Mean nearest-neighbour distance and surface energy of films that contain oxygen

This table gives mean nearest-neighbour distance and surface energy for 14 films that contain oxygen. They were computed in UPET at the PET-OMat-S level.

| crystal | crystal structure | film | mean nearest-neighbour distance (Å) | surface energy (J/m²) |
|---|---|---|---|---|
| AgBiO2(010) | C2/m | 8.8 Å | 2.091 | 0.3 |
| PbSbClO2(100) | Cmcm | 8.5 Å | 2.328 | 0.5 |
| Na2LiNi3O6(001) | P-1 | 18.6 Å | 1.989 | 0.6 |
| Ta2O5(010) | Cmmm | 13.1 Å | 1.943 | 0.6 |
| CdO(110) | zinc blende | 10.9 Å | 2.180 | 0.7 |
| ZrTiO4(100) | P-42_1m | 9.5 Å | 1.903 | 0.8 |
| TiTaO4(110) | I4_1md | 7.1 Å | 1.915 | 0.8 |
| HfGeO4(100) | Cmmm | 9.8 Å | 1.920 | 0.9 |
| ZnWO4(001) | P2/c | 7.4 Å | 1.900 | 1.1 |
| VAlO3(0001) | R-3 | 9.1 Å | 1.905 | 1.4 |
| SnO2(001) | rutile | 6.4 Å | 2.010 | 1.6 |
| LiAlO2(11-20) | R-3m | 4.2 Å | 1.865 | 2.1 |
| LiCuO(100) | I4/mmm | 8.5 Å | 1.865 | 2.3 |
| MgTa2O6(001) | P4_2/mnm | 4.6 Å | 1.880 | 2.5 |

The surface energy is highest for MgTa2O6(001) (2.5 J/m²) and lowest for AgBiO2(010) (0.3 J/m²). Crystals with a higher surface energy mostly have a smaller mean nearest-neighbour distance.

SnO2(001) departs from this pattern relative to ZrTiO4(100). Its surface energy is higher, 1.6 J/m² against 0.8 J/m², while its mean nearest-neighbour distance is larger, 2.010 Å against 1.903 Å. Splitting the table gives a mean surface energy of 1.7 J/m² for the 3 crystals that contain lithium and 1.0 J/m² for all others.